**Table of density and maximum atomic spin moment for crystals that contain iron**

The table below lists density and maximum atomic spin moment for 8 crystals that contain iron, calculated with OFR2 in VASP 6.6.1.

```
crystal      structure  density (g/cm³)  max. spin moment of an atom (μB)
FeCo         CsCl type             8.63                               2.8
InFe            P6/mmm             7.99                               2.2
FePt3           P4/mmm            18.47                               3.3
FeSn            P6/mmm             8.30                               2.1
FeNi            P4/mmm             8.78                               2.6
FePd3           P4/mmm            11.07                               3.4
MnFe3            Fm-3m             8.54                               2.2
Fe2Ni2Pd5Si     P4/mmm             9.99                               3.0
```

Crystals with a larger maximum atomic spin moment mostly have a higher density as well. Compare FeCo and FeNi: FeCo has the larger maximum atomic spin moment (2.8 μB, 2.6 μB), yet its density of 8.63 g/cm³ is lower than that of FeNi, 8.78 g/cm³. At the top of the density range is FePt3 with 18.47 g/cm³. At the bottom is InFe with 7.99 g/cm³.